Comparison of minimum direct gap, surface energy and mean nearest-neighbour distance across films with (11-20) faces

Listed below are the minimum direct gap, surface energy and mean nearest-neighbour distance of 12 films with (11-20) faces. None of the values is taken from experiment: each was calculated with PBE, with Quantum ESPRESSO 7.5 used for the runs.

\begin{tabular}{lrrrrr}
\hline
crystal & crystal structure & film & minimum direct gap (eV) & surface energy (J/m²) & mean nearest-neighbour distance (Å) \\
\hline
Al4C3(11-20) & R-3m & 6.7 Å & 1.664 & 1.8 & 1.960 \\
Al2InN3(11-20) & P3m1 & 4.9 Å & 0.803 & 1.7 & 1.882 \\
ScN(11-20) & P6\_3/mmc & 9.2 Å & 0.865 & 1.4 & 2.091 \\
Na2TaNbO6(11-20) & R-3 & 8.3 Å & 2.510 & 1.0 & 2.001 \\
SrZn2N2(11-20) & P-3m1 & 7.1 Å & 0.340 & 1.0 & 2.147 \\
La2SO2(11-20) & P-3m1 & 6.1 Å & 2.309 & 0.9 & 2.444 \\
BeGeAsP(11-20) & R3m & 3.8 Å & 1.435 & 0.6 & 2.196 \\
ZnBeO2(11-20) & P3m1 & 7.4 Å & 2.469 & 0.5 & 1.692 \\
KYF4(11-20) & R-3m & 10.1 Å & 6.332 & 0.4 & 2.280 \\
In3Sb2P(11-20) & P3m1 & 4.5 Å & 1.507 & 0.3 & 2.678 \\
SrCaBr4(11-20) & R-3m & 5.2 Å & 3.925 & 0.1 & 2.926 \\
Hg5Te2Se2S(11-20) & R3m & 9.0 Å & 0.652 & 0.1 & 2.639 \\
\hline
\end{tabular}

A tendency can be seen in the table: where the mean nearest-neighbour distance is larger, the surface energy is usually lower. Exceptions do occur. For ScN(11-20), a mean nearest-neighbour distance of 2.091 Å is found together with a surface energy of 1.4 J/m², and for ZnBeO2(11-20), a mean nearest-neighbour distance of 1.692 Å together with a surface energy of 0.5 J/m². Thus ScN(11-20) has the larger mean nearest-neighbour distance, but its surface energy is higher. Of the crystals listed, SrCaBr4(11-20) has the largest mean nearest-neighbour distance (2.926 Å), while ZnBeO2(11-20) has the smallest mean nearest-neighbour distance (1.692 Å).